Worked example: degree of spin polarisation near the Fermi level, net spin moment per atom and density of states near the Fermi level of crystals that contain vanadium

Using vdW-DF-cx as implemented in SIESTA 5.4.2, the degree of spin polarisation near the Fermi level, net spin moment per atom and density of states near the Fermi level were calculated for 7 crystals that contain vanadium. The results are shown below. A relaxation with PBEsol preceded these calculations and provided the crystal structures. Unlike the other columns, the mean atomic mass comes straight from the formula and not from the calculations.

```
crystal,structure,degree of spin polarisation (%),mean atomic mass (u),net moment per atom (μB),DOS within 0.2 eV of the Fermi level (states/eV per atom)
NbVO4,Cmmm,82.1,34.6,0.3,0.6
VO2,P4_2/mnm,86.9,27.6,0.3,0.5
TaVSe5,I4mm,12.9,89.5,0.1,0.6
VPt3,I4/mmm,27.0,159.0,0.1,0.9
VCrSe2,P-3m1,51.4,65.2,1.3,0.9
HfV,WC type,46.4,114.7,0.5,1.4
Ba2VSbO6,Fm-3m,98.9,54.3,0.2,0.6
```

The highest degree of spin polarisation near the Fermi level in the table is that of Ba2VSbO6, at 98.9 %. At the other end stands TaVSe5, with 12.9 %. Here the mean atomic mass and the degree of spin polarisation near the Fermi level tend to move in opposite directions. A case that runs against it is VPt3, whose mean atomic mass of 159.0 u exceeds the 89.5 u of TaVSe5, while its degree of spin polarisation near the Fermi level of 27.0 % is higher than the value for TaVSe5, 12.9 %. If we separate the 3 crystals that contain oxygen from the rest, the mean degree of spin polarisation near the Fermi level is 89.3 % for the first group and 34.4 % for the second.